The table lists the formation energy, mean nearest-neighbour distance and density of 11 crystals that contain nickel, which I calculated with r2SCAN in VASP 6.6.1. I list the mean atomic mass for reference. It comes from the formula, not from the calculations.

```
crystal,structure,formation energy (eV/atom),mean atomic mass (u),mean nearest-neighbour distance (Å),density (g/cm³)
CaNi4O8,R-3m,-1.40,30.99,1.9235,4.32
Ni4P3S5,R3,-0.40,40.67,2.1664,4.75
YAlNi,P-62m,-0.61,58.19,2.6812,5.36
ZrNiO3,R3c,-2.69,39.58,2.0421,5.83
CoNi2B3,Amm2,-0.26,34.79,1.9291,7.41
HfNiPd2Si4,Pm,-0.36,70.30,2.4497,7.78
NiTe,NiAs type,-0.17,93.15,2.6510,8.48
Ni3Sn,Pmmn,-0.14,73.70,2.5328,9.73
Ni3Pd,Cu3Au type,0.03,70.62,2.5530,9.97
NiMo3,Cu3Au type,0.15,86.64,2.7262,10.04
In4NiAg6Au,Cm,-0.04,113.51,2.8337,10.33
```

The mean nearest-neighbour distance and the mean atomic mass tend to go together: a larger mean nearest-neighbour distance mostly comes with a higher mean atomic mass. An exception to this tendency: YAlNi has a mean nearest-neighbour distance of 2.6812 Å, above the 2.5328 Å of Ni3Sn, but its mean atomic mass (58.19 u) is lower than that of Ni3Sn (73.70 u).